## Outward shift of the neighbours and maximum shift of a host atom of point defects in crystals that contain silver

Values of outward shift of the neighbours and maximum shift of a host atom are given for 9 point defects in crystals that contain silver. All were obtained from r2SCAN calculations performed with the unnamed plane-wave code.

```
crystal       crystal structure                                       defect  mean outward shift of neighbours (Å)  max. shift of a host atom (Å)
AgAuO                      Cmme          Ag-on-Au antisite, cell of 24 atoms                                 0.053                          0.053
Cu2Ag10Sn3Sb                 Pm  Ag vacancy (site 6 of 10), cell of 31 atoms                                −0.040                          0.119
In4CuAg                    I422          Ag-on-Cu antisite, cell of 24 atoms                                 0.067                          0.081
SrAg2Si2                 I4/mmm          Ag-on-Si antisite, cell of 25 atoms                                 0.181                          0.209
InAg3                Cu3Au type          In-on-Ag antisite, cell of 32 atoms                                 0.036                          0.079
TlAgTe                     Pnma                 Tl vacancy, cell of 23 atoms                                −0.048                          0.204
AgInTe2                   I-42d          Te-on-In antisite, cell of 32 atoms                                 0.201                          0.236
TiAl2Ag                  P4/mmm                 Ag vacancy, cell of 31 atoms                                −0.049                          0.052
RbAgF3         cubic perovskite                  F vacancy, cell of 34 atoms                                −0.179                          0.294
```

The outward shift of the neighbours ranges from −0.179 Å for the F vacancy in RbAgF3 to 0.201 Å for the Te-on-In antisite in AgInTe2. In this table the outward shift of the neighbours and the maximum shift of a host atom show no clear relation. Among the crystals, the 3 that contain indium average 0.101 Å in outward shift of the neighbours, against −0.014 Å for the remainder.